### Computed minimum direct gaps, crystals of four elements

The minimum direct gaps shown here were calculated for 14 crystals of four elements with VASP at the revTPSS level. The calculations start from structures that had already been relaxed with PBEsol. The mean atomic mass is not a calculated result. It follows from the chemical formula.

```
crystal    structure  minimum direct gap (eV)  mean atomic mass (u)
LaScInN3        Imm2                      0.4                  56.8
MgZnCd2O4         Pm                      0.5                  47.3
YScInN3         I4mm                      0.6                  48.5
YScGaN3         I4mm                      0.7                  40.9
ScAlIn2N4         Pm                      0.9                  44.7
BaHf2PbS6     P4/mmm                      0.9                  89.4
BaSnPCl          R3m                      1.2                  80.6
Mg2ZrHfO6       I4/m                      2.1                  41.4
Sr2HfTiO6       I4/m                      2.9                  49.8
Sr2ZrSnO6       P4mm                      3.2                  48.1
Ba2ZrHfO6      Fm-3m                      3.4                  64.0
Ca2ZrHfO6       I4/m                      4.1                  44.6
KCSN            Pbcm                      4.3                  24.3
Sr2ZrSnO6       I4/m                      4.4                  48.1
```

Across these crystals, the minimum direct gap varies without a clear dependence on the mean atomic mass. Sr2ZrSnO6 (I4/m) has the largest minimum direct gap in the table (4.4 eV), and LaScInN3 has the smallest minimum direct gap (0.4 eV).